Here are calculated net spin moment per atom, surface energy and density of states near the Fermi level for 12 films that contain chromium. The calculations were done with PBEsol in Quantum ESPRESSO 7.5.

```
crystal          crystal structure    film  net moment per atom (μB)  surface energy (J/m²)  DOS within 0.2 eV of the Fermi level (states/eV per atom)
Cr2AlB2(100)                  Cmmm   7.3 Å                     0.321                  3.658                                                       0.51
Ti2CrN3(001)                  Immm   4.4 Å                     0.379                  3.023                                                       0.69
CrRu2Si(110)               Heusler   6.2 Å                     0.454                  2.675                                                       1.14
Zr4CrN5(010)                  Immm   9.0 Å                     0.267                  1.421                                                       0.31
HfTiCrN3(110)                 I4mm   4.3 Å                     0.275                  1.409                                                       0.39
ZrCrN2(110)                 P4/mmm   8.8 Å                     0.731                  1.327                                                       0.36
CrSb(10-10)              NiAs type  10.3 Å                     1.434                  1.156                                                       0.51
Mn2CrSe3(100)                 Immm   5.6 Å                     2.072                  0.864                                                       0.69
CrFeTe2(10-10)               P-3m1   6.9 Å                     1.312                  0.753                                                       0.97
Cr3Te2Se(11-20)              P-6m2   5.7 Å                     1.999                  0.575                                                       0.41
CrSn2(0001)                 P6_422   7.4 Å                     1.095                  0.572                                                       0.74
VCr2As2I2(001)                C2/m  12.2 Å                     1.269                  0.101                                                       0.45
```

I see a general tendency for a larger net spin moment per atom to go with a lower surface energy. Mn2CrSe3(100) does not fit the trend. Compared with VCr2As2I2(001), its net spin moment per atom is larger (2.072 μB against 1.269 μB), while its surface energy is higher (0.864 J/m² against 0.101 J/m²).

Net spin moment per atom ranges from 0.267 μB for Zr4CrN5(010) up to 2.072 μB for Mn2CrSe3(100). Averaged over the 4 crystals that contain nitrogen, the net spin moment per atom is 0.413 μB, against 1.244 μB for the rest.